## Calculated bulk modulus and Young's modulus for crystals of three elements

We report the bulk modulus and Young's modulus of 9 crystals of three elements. All values were computed with revPBE in GPAW 26.7.0.

```
crystal         structure  bulk modulus (GPa)  Young's modulus (GPa)
VAlFe2            Heusler                 209                 332.74
AlFe2Mo           Heusler                 215                 185.17
GaBP2                P3m1                  99                 176.17
YPtBi        half-Heusler                  83                 102.23
GaAlAs2              P3m1                  62                  95.01
LiZnAs       half-Heusler                  51                  91.76
Mg4GeSn            P4/mmm                  43                  73.85
CsPbI3   cubic perovskite                  13                  15.57
RbPbI3   cubic perovskite                  13                  15.05
```

We separate the 3 crystals that contain aluminium from the rest. Their mean bulk modulus is 162 GPa, against 50 GPa for the others. Crystals with a higher Young's modulus tend to have a higher bulk modulus. The trend is not strict. Compare VAlFe2 with AlFe2Mo. The Young's modulus is higher for VAlFe2 (332.74 GPa against 185.17 GPa). The bulk modulus is lower for VAlFe2 (209 GPa against 215 GPa).